# Calculated maximum atomic spin moment and maximum gap near the Fermi level of antimony-doped crystals

For 6 antimony-doped crystals, the table gives the maximum atomic spin moment and maximum gap near the Fermi level. These are calculated values, obtained with r2SCAN+D3(BJ) in the unnamed code. The structures used here come from an earlier relaxation with r2SCAN.

| crystal | crystal structure | defect | max. spin moment of an atom (μB) | max. gap near the Fermi level (eV) |
|---|---|---|---|---|
| Hf3SiO8 | Immm | Sb-doped, cell of 48 atoms | 0.15 | 2.08 |
| Si3GeO8 | C2 | Sb-doped, cell of 48 atoms | 0.20 | 2.31 |
| MgSe | rock salt | Sb-doped, cell of 54 atoms | 0.32 | 2.37 |
| Zn4CdTe4Se | Imm2 | Sb-doped, cell of 50 atoms | 0.34 | 0.84 |
| Mg6Se5S | C2/m | Sb-doped, cell of 48 atoms | 0.35 | 1.19 |
| Ba2YInTe5 | Cmc2_1 | Sb-doped, cell of 36 atoms | 0.35 | 0.46 |

Crystals with a larger maximum atomic spin moment mostly have a smaller maximum gap near the Fermi level, though the trend is not strict. Compare Sb-doped MgSe and Sb-doped Hf3SiO8. The maximum atomic spin moment is larger for Sb-doped MgSe (0.32 μB against 0.15 μB), but the maximum gap near the Fermi level of Sb-doped MgSe is larger (2.37 eV against 2.08 eV), contrary to the trend.